# Results for point defects in crystals that contain tellurium: maximum atomic spin moment and gap between filled and empty levels

This section reports maximum atomic spin moment and gap between filled and empty levels of 17 point defects in crystals that contain tellurium, computed with PBE in VASP. Structures were taken from a prior relaxation with PBEsol.

| crystal | crystal structure | defect | max. spin moment of an atom (μB) | gap between filled and empty levels (eV) |
|---|---|---|---|---|
| SnTe | rock salt | far pair of Al dopants, cell of 32 atoms | 0.00 | 0.00 |
| Cd3Te2Se | I-4m2 | Cd vacancy (next to 4 Te), cell of 29 atoms | 0.00 | 0.00 |
| Zn2Cd2TeSe3 | P3m1 | Cd vacancy (next to 4 Se), cell of 31 atoms | 0.00 | 0.00 |
| GeTe | R3m | Te-on-Ge antisite, +1.6% biaxial strain in the (0001) plane, cell of 32 atoms | 0.01 | 0.00 |
| GeSb2Te4 | – | Cd-doped, sheet, cell of 28 atoms | 0.07 | 0.00 |
| Sb4Te2SeS3 | – | Sn-doped, sheet, cell of 40 atoms | 0.14 | 0.03 |
| Al6Te2Se3S | – | Sb-doped, sheet, cell of 36 atoms | 0.21 | 0.34 |
| Al2TeSe | – | 11.1% As, sheet | 0.21 | 0.22 |
| Ga2TeS2 | I4_1md | Ga-on-Te antisite, cell of 30 atoms | 0.24 | 0.13 |
| ScAlTeC | R3m | Sc vacancy, cell of 27 atoms | 0.28 | 0.35 |
| K4SnTe4 | P-43m | Sn vacancy, cell of 35 atoms | 0.33 | 0.00 |
| SrBi2Te4 | – | Bi vacancy, sheet, cell of 27 atoms | 0.36 | 0.25 |
| Zn2HgTe2Se | P3m1 | Te-on-Hg antisite, cell of 24 atoms | 0.45 | 0.00 |
| WTe2 | – | W-on-Te antisite, sheet, cell of 36 atoms | 0.98 | 0.00 |
| Cd4Te3Se | R3m | 25% V | 2.54 | 0.00 |
| CrGeTe3 | – | Sb-doped, sheet, cell of 30 atoms | 2.98 | 0.12 |
| CdTe | P3_121 | 16.7% Mn | 4.23 | 0.02 |

No clear relation between the maximum atomic spin moment and the gap between filled and empty levels is apparent in this table. The mean maximum atomic spin moment is 1.69 μB over the 4 crystals that contain cadmium and 0.48 μB over all other entries.